**Table of band gaps for crystals of space group R-3c**

Here are band gaps for 8 crystals of space group R-3c. The calculations used WC and were carried out in SIESTA. Before these calculations, all structures had been relaxed with PBEsol. The mean atomic mass is not a result of the calculations. It follows from the formula.

```
crystal  band gap (eV)  mean atomic mass (u)
LiNbO3             2.4                    30
Fe2O3              0.0                    32
YAlO3              5.1                    33
Y2O3               4.5                    45
LuWAs3             0.0                   117
Ti2O3              0.0                    29
LiTaO3             3.2                    47
Sc2O3              4.2                    28
```

No clear trend links band gap and mean atomic mass in these data.